Density and shear modulus of crystals that contain bromine

The table below lists the density and shear modulus of 12 crystals that contain bromine, calculated with PET-OMAD-S in UPET.

\begin{tabular}{lrr}
\hline
crystal & density (g/cm³) & shear modulus (GPa) \\
\hline
Cu2HgBr4 (I-42m) & 5.787 & 6.2 \\
InAgPBr (P2/m) & 6.384 & 17.5 \\
CsBr (rock salt) & 3.806 & 5.5 \\
Na4Br3Cl (Pm-3m) & 3.027 & 12.8 \\
Mg6AsP2Br3 (R32) & 2.931 & 15.4 \\
Rb2BrCl (P4/mmm) & 3.150 & 7.6 \\
Mg6As2PBr3 (R32) & 3.116 & 14.9 \\
Sr4H4Br3Cl (I4mm) & 4.282 & 21.5 \\
RbBr (rock salt) & 3.425 & 6.8 \\
Rb4BrCl3 (Pm-3m) & 3.012 & 8.0 \\
Cs3BrCl2 (P-3m1) & 4.328 & 9.5 \\
AlSnBrN2 (I-4m2) & 5.423 & 60.3 \\
\hline
\end{tabular}

Of the crystals in the table, InAgPBr had the highest density (6.384 g/cm³) and Mg6AsP2Br3 the lowest density (2.931 g/cm³). The density did not follow the shear modulus in any clear way here. The mean density was 3.196 g/cm³ among the 3 crystals that contain rubidium and 4.343 g/cm³ among the rest.